### Table: band gap and electron affinity of films that contain sulfur

Calculations with LDA in CP2K gave the band gap and electron affinity listed here. The table holds 10 films that contain sulfur. These calculations start from structures relaxed with PBE.

| crystal | crystal structure | film | band gap (eV) | electron affinity (eV) |
|---|---|---|---|---|
| TiSnS4(110) | Imma | 5.1 Å | 0.671 | 5.431 |
| Zn2Hg2TeSe2S(11-20) | R3m | 10.7 Å | 0.762 | 4.770 |
| PbS(10-10) | P6_3mc | 7.1 Å | 0.720 | 4.528 |
| GaCuSeS(010) | Cc | 7.8 Å | 1.095 | 4.299 |
| Ge5Te4S(010) | Cm | 4.2 Å | 0.801 | 4.167 |
| Pb2SeS(110) | P4mm | 15.3 Å | 0.663 | 4.153 |
| ZnS(11-20) | R3m | 5.8 Å | 2.481 | 3.759 |
| Ga2SeS2(100) | Imm2 | 3.7 Å | 2.308 | 3.748 |
| Mg6Te2SeS3(10-10) | P31m | 6.4 Å | 2.441 | 3.672 |
| Na2S(010) | Pnma | 8.6 Å | 1.704 | 2.483 |

- The band gap ranges from 0.663 eV for Pb2SeS(110) to 2.481 eV for ZnS(11-20).
- As a rule, a larger electron affinity comes with a smaller band gap. The rule is not strict.
- Compare Zn2Hg2TeSe2S(11-20) with Pb2SeS(110). Zn2Hg2TeSe2S(11-20) has the larger electron affinity: 4.770 eV against 4.153 eV. Its band gap is larger, though: 0.762 eV against 0.663 eV.